**Table of maximum zone-centre phonon frequency without LO shift, bulk modulus, elastic constant C33 and minimum optical phonon frequency for crystals of space group P-6m2 that contain nitrogen**

Calculations with MACE-MPA-0 in MACE supplied the maximum zone-centre phonon frequency without LO shift, bulk modulus, elastic constant C33 and minimum optical phonon frequency of the 14 crystals of space group P-6m2 that contain nitrogen shown in the table.

| crystal | max. phonon at Γ, no LO shift (cm⁻¹) | bulk modulus (GPa) | C33 (GPa) | min. optical phonon at Γ (cm⁻¹) |
|---|---|---|---|---|
| MgSnN2 | 441.3 | 125.24 | 258.86 | 181.1 |
| ScTi4AlN2 | 507.6 | 131.64 | 245.06 | 59.8 |
| ZrCrN2 | 506.3 | 202.24 | 616.78 | 169.5 |
| ZrHfN2 | 604.6 | 248.58 | 507.33 | 149.3 |
| Nb2WCN2 | 566.6 | 300.25 | 567.42 | 84.8 |
| Nb4CrN5 | 570.4 | 319.12 | 695.74 | 68.2 |
| Nb2MoCN2 | 602.1 | 324.88 | 625.97 | 104.7 |
| HfMo2N3 | 566.8 | 325.60 | 648.57 | 64.1 |
| HfNb5N6 | 612.2 | 343.01 | 565.28 | 82.3 |
| TaNb3N4 | 623.7 | 346.62 | 561.17 | 104.3 |
| TaNb5N6 | 621.3 | 348.34 | 576.06 | 79.9 |
| Nb5CN4 | 548.4 | 360.45 | 673.91 | 80.0 |
| VMo2N3 | 632.8 | 369.62 | 711.69 | 74.9 |
| Ta2NbN3 | 549.0 | 402.88 | 777.71 | 104.1 |

Crystals with a higher elastic constant C33 generally have a higher bulk modulus as well. Take Nb4CrN5 and TaNb5N6. The elastic constant C33 of Nb4CrN5 is higher, 695.74 GPa against 576.06 GPa, but its bulk modulus, 319.12 GPa, is lower than that of TaNb5N6, 348.34 GPa. A close match in elastic constant C33 between ZrCrN2 (616.78 GPa) and Nb2MoCN2 (625.97 GPa) does not extend to the bulk modulus, which is 202.24 GPa and 324.88 GPa respectively. Of all entries, the highest elastic constant C33 belongs to Ta2NbN3 (777.71 GPa) and the lowest elastic constant C33 to ScTi4AlN2 (245.06 GPa).